For 6 sheets that contain sulfur, the in-plane Young's modulus and mean nearest-neighbour distance were calculated with PET-OMAD-S+D3(BJ), using UPET 0.3.1. The values are collected below.

```
crystal	in-plane Young's modulus (N/m)	mean nearest-neighbour distance (Å)
InS	53.34	2.509
Ga2TeS	59.61	2.449
Ga6Te3Se2S	62.65	2.463
Ga6Te3SeS2	62.76	2.456
PtS2	64.03	2.367
SnS2	66.82	2.560
```

The in-plane Young's modulus is highest for SnS2 (66.82 N/m) and lowest for InS (53.34 N/m). Knowing the mean nearest-neighbour distance of a crystal in this set says little about its in-plane Young's modulus.